The following table contains calculated values of longitudinal speed of sound, density and transverse speed of sound for 13 crystals that contain lithium. The calculations were carried out in UPET 0.3.1 with PET-OMat-S. It should be kept in mind that the mean atomic mass follows from the formula and is not a result of the calculations.

| crystal | structure | mean atomic mass (u) | longitudinal speed of sound (km/s) | density (g/cm³) | transverse speed of sound (km/s) |
|---|---|---|---|---|---|
| KLi6Sc | R-3m | 15.71 | 4.061 | 0.94 | 2.139 |
| LiNbO3 | R-3 | 29.57 | 5.354 | 4.22 | 2.720 |
| Li2La2GaSi2 | Cmc2_1 | 59.66 | 4.842 | 4.56 | 2.896 |
| Li4Zr3Ti | I4mm | 43.66 | 3.820 | 3.43 | 2.206 |
| Li2LaPb | Heusler | 90.00 | 3.248 | 6.59 | 1.935 |
| LiPt7 | Fm-3m | 171.56 | 3.997 | 18.86 | 1.926 |
| Li4InH4 | I4/m | 16.29 | 5.180 | 2.54 | 3.054 |
| Li4Zn4As3P | P-43m | 45.42 | 5.473 | 4.38 | 3.371 |
| Li4Mg3Bi | Im-3m | 38.71 | 4.049 | 3.14 | 2.348 |
| Li3FeN2 | Ibam | 17.45 | 7.598 | 3.20 | 4.582 |
| Li2Al | Cmcm | 13.62 | 6.879 | 1.39 | 4.328 |
| BaSrLi2Bi2 | P-3m1 | 109.46 | 3.008 | 5.70 | 1.825 |
| CaLi9Co2 | P6/mmm | 18.37 | 4.301 | 1.73 | 2.307 |

A higher longitudinal speed of sound mostly goes with a higher transverse speed of sound in this table, but not in every case. Not all crystals follow the trend, as KLi6Sc and Li4Zr3Ti show. The longitudinal speed of sound is higher for KLi6Sc (4.061 km/s versus 3.820 km/s), but the transverse speed of sound of KLi6Sc, 2.139 km/s, is lower than that of Li4Zr3Ti, 2.206 km/s.